The defect formation energy and maximum shift of a host atom of 11 point defects in crystals that contain scandium are listed in the table below. All values were calculated at the PET-OMat-S+D3(BJ) level with UPET.

| crystal | crystal structure | defect | defect formation energy (eV) | max. shift of a host atom (Å) |
|---|---|---|---|---|
| ScAlCu2O4 | P2/m | Cu-on-Sc antisite, cell of 32 atoms | 7.32 | 0.1 |
| ScSb3Te2Se4 | R3m | Sc interstitial, cell of 31 atoms | −1.48 | 0.4 |
| Sc6GaIn2N9 | P-31m | N vacancy (site 3 of 3), cell of 35 atoms | 4.20 | 0.1 |
| ScInSi2O7 | C2 | In interstitial, cell of 34 atoms | 4.05 | 0.7 |
| ScTaS6 | Pm | S vacancy (site 6 of 6), cell of 31 atoms | 2.97 | 0.1 |
| YSc3InN5 | Cm | N vacancy (next to 2 In and 4 Sc), cell of 29 atoms | 2.58 | 0.2 |
| Sc4AlN5 | C2/m | N vacancy (next to 1 Al and 5 Sc), cell of 29 atoms | 3.84 | 0.1 |
| ScAl3O6 | P-3m1 | Sc vacancy, cell of 39 atoms | 13.38 | 0.2 |
| Sc7InN8 | C2/m | Li interstitial, cell of 33 atoms | 2.32 | 0.3 |
| YSc2InN4 | Pmmm | Ar interstitial, cell of 33 atoms | 8.52 | 0.6 |
| Y2Sc3N5 | R-3m | Y interstitial, cell of 31 atoms | 7.76 | 0.5 |

Of all entries, the Sc vacancy in ScAl3O6 shows the highest defect formation energy (13.38 eV) and the Sc interstitial in ScSb3Te2Se4 the lowest (−1.48 eV). No clear relation between the defect formation energy and the maximum shift of a host atom is apparent in this table. The 3 crystals that contain oxygen have a mean defect formation energy of 8.25 eV, compared with 3.84 eV for the others.